This table covers 7 crystals that contain chlorine. Its columns give the band gaps, computed with LDA using Elk. All structures had already been relaxed with PBE. The values here were calculated on those structures. The mean atomic mass needs no calculation of this kind. You can read it off the formula. One thing to remember: band gaps from LDA are usually smaller than measured ones.

```
crystal   structure  band gap (eV)  mean atomic mass (u)
AuCl       P6_3/mmc          0.000                   116
Ag2Cl     CdI2 type          0.000                    84
Ag2BrCl        R-3m          0.461                    83
Rb2TiCl6      Fm-3m          2.041                    48
Cs2BrCl        R-3m          4.030                    95
CsRbClF        P4mm          4.488                    68
LiCl      rock salt          5.931                    21
```

Put the band gap next to the mean atomic mass. Where the band gap is larger, the mean atomic mass is mostly lower. Cs2BrCl and Ag2BrCl break the pattern. The band gap of Cs2BrCl is larger: 4.030 eV against 0.461 eV. But its mean atomic mass is higher: 95 u against 83 u.